This table gives calculated mean nearest-neighbour distance, shear modulus and bulk modulus for 13 crystals that contain arsenic. The calculations used PET-OMAD-S and were run in UPET 0.3.1. The mean atomic mass is set by the formula alone, not by the calculations.

| crystal | mean atomic mass (u) | mean nearest-neighbour distance (Å) | shear modulus (GPa) | bulk modulus (GPa) |
|---|---|---|---|---|
| Ga3As2P (P3m1) | 65.0 | 2.402 | 39 | 68.33 |
| Ga3InAsP3 (P3m1) | 61.5 | 2.395 | 37 | 69.48 |
| CaAl2GaAs (P3m1) | 47.7 | 2.608 | 24 | 53.91 |
| Ga3AlAs4 (Pm-3m) | 67.0 | 2.646 | 25 | 75.60 |
| AlGaInAs3 (P3m1) | 72.7 | 2.488 | 31 | 59.74 |
| RuAsS (P2_1/c) | 69.4 | 2.325 | 101 | 156.28 |
| Ga5In2As7 (R3m) | 78.8 | 2.475 | 31 | 59.60 |
| In5SbAs2P2 (R3m) | 90.8 | 2.602 | 25 | 53.69 |
| AlB2SbAsP (Cm) | 46.0 | 2.134 | 57 | 98.30 |
| Al3Ga2Sb4As (Cm) | 78.2 | 2.579 | 29 | 52.15 |
| GaAs (zinc blende) | 72.3 | 2.453 | 38 | 63.67 |
| Al6Sb5As (Pm) | 70.5 | 2.597 | 29 | 53.47 |
| Nb5VAs2 (P-4m2) | 83.2 | 2.579 | 80 | 168.68 |

Of all entries, RuAsS has the highest shear modulus (101 GPa) and CaAl2GaAs the lowest shear modulus (24 GPa). The mean nearest-neighbour distance mostly goes down as the shear modulus goes up. Nb5VAs2 and Ga3InAsP3 are an exception. Nb5VAs2 has a higher shear modulus than Ga3InAsP3 (80 GPa and 37 GPa), but a larger mean nearest-neighbour distance (2.579 Å and 2.395 Å). Crystals that contain gallium (8 of them) average 32 GPa in shear modulus, against 58 GPa for the remainder.

These calculations do not show whether all of these crystals can be made. Some of them exist only on paper.